For each of 11 crystals of space group Pmc2_1 that contain arsenic, the lattice parameter b, density, lattice parameter a and formation energy were calculated with PET-OMat-S using UPET 0.3.1 and are given in the table below.

```
crystal   b (Å)  density (g/cm³)  a (Å)  formation energy (eV/atom)
Al2SbAs    7.31              3.9   4.22                      -0.292
AlGaAsN    6.27              4.7   3.57                      -0.451
GaInAsP    7.16              4.8   4.13                      -0.293
Ga2SbAs    7.31              5.2   4.23                      -0.214
GaInAs2    7.31              5.2   4.20                      -0.268
GaInSbAs   7.59              5.3   4.36                      -0.164
Ga2AsN     6.33              5.6   3.63                      -0.208
In2AsN     6.91              6.0   3.94                       0.019
ZrAsP      8.94              6.0   3.63                      -0.884
GaNi2As    5.80              7.9   3.57                      -0.316
Mo2AsP     6.38              7.9   3.29                      -0.391
```

GaInSbAs has the largest lattice parameter a in the table, 4.36 Å, and Mo2AsP the smallest, 3.29 Å. Sorting by lattice parameter b shows a tendency: a larger lattice parameter b is usually paired with a larger lattice parameter a. One exception is ZrAsP against Al2SbAs: ZrAsP has the larger lattice parameter b (8.94 Å against 7.31 Å), yet its lattice parameter a is smaller (3.63 Å against 4.22 Å). For the 3 crystals that contain antimony, the mean lattice parameter a is 4.27 Å, compared with 3.75 Å for the others.